The table below lists the mean nearest-neighbour distance, band gap and ionisation energy of 9 films with (010) faces that contain sulfur, all calculated with PBEsol in the unnamed code.

```
crystal             crystal structure    film  mean nearest-neighbour distance (Å)  band gap (eV)  ionisation energy (eV)
Ag2GeTeS2(010)                   Imm2  11.9 Å                               2.3581            0.2                     4.9
Ge3Sn3Te3SeS2(010)                 Cm   6.2 Å                               2.5719            0.5                     4.5
ZnCd2Hg3Te3S3(010)                 Cm  13.0 Å                               2.5036            0.5                     5.3
Na2In3AgS6(010)                  C2/m   5.7 Å                               2.5547            0.5                     4.1
GeSn4Te2S3(010)                   R3m   4.2 Å                               2.6466            1.1                     4.8
Bi2Sb2Te5S(010)                    Cm   4.3 Å                               2.7058            1.3                     4.8
YS2(010)                         C2/m   6.4 Å                               2.4674            1.6                     4.7
BaSrZn2S2O2(010)                 Amm2   7.7 Å                               2.1839            2.0                     4.7
Mg2CdSeS2(010)                 Cmc2_1   3.6 Å                               2.4019            2.9                     6.2
```

Of the crystals in the table, Mg2CdSeS2(010) has the largest band gap, at 2.9 eV, and Ag2GeTeS2(010) has the smallest band gap, at 0.2 eV. Sorting by band gap leaves the mean nearest-neighbour distance without a clear pattern. The mean band gap is 0.7 eV for the 5 crystals that contain tellurium and 1.8 eV for those that do not.